## Computed band gap and effective hole mass for a set of crystals that contain selenium

For 10 crystals that contain selenium, the band gap and effective hole mass are given in the following table. The values were obtained from calculations with LDA in VASP 6.6.1. Before these calculations, the crystal structures had been relaxed with rVV10. The column of mean atomic mass was not produced by the calculations. It is simply worked out from the formula. Whether all of these crystals can be made is not shown by calculations of this kind, and some of them exist only on paper.

```
crystal               band gap (eV)  mean atomic mass (u)  hole mass (mₑ)
Ge2SeS (P2_1/m)                 1.0                 64.07           0.586
Sn3Se2S4 (P-3m1)                0.6                 71.37           0.670
Sc2TeSe2 (R-3m)                 0.9                 75.09           0.256
GeSe (Pnma)                     0.8                 75.80           0.417
MoSe2 (R3m)                     0.8                 84.63           0.937
WMo3Se12 (Pm)                   0.3                 88.71           0.422
Ge4Sn4TeSe7 (Pm)                0.6                 90.36           0.456
Sn4TeSeS2 (Pm)                  0.5                 93.19           0.909
Ge3Sn2Pb3Te2Se6 (Cm)            0.7                112.87           0.458
GeSn2Pb5Te2Se6 (Cm)             0.7                129.69           0.381
```

If the band gap and the effective hole mass of the crystals are compared, no clear pattern is found. For MoSe2, the effective hole mass is largest in the table, at 0.937 mₑ. For Sc2TeSe2, it is smallest, at 0.256 mₑ. For the 3 crystals that contain sulfur, the effective hole mass averages 0.722 mₑ. The remaining crystals average 0.475 mₑ.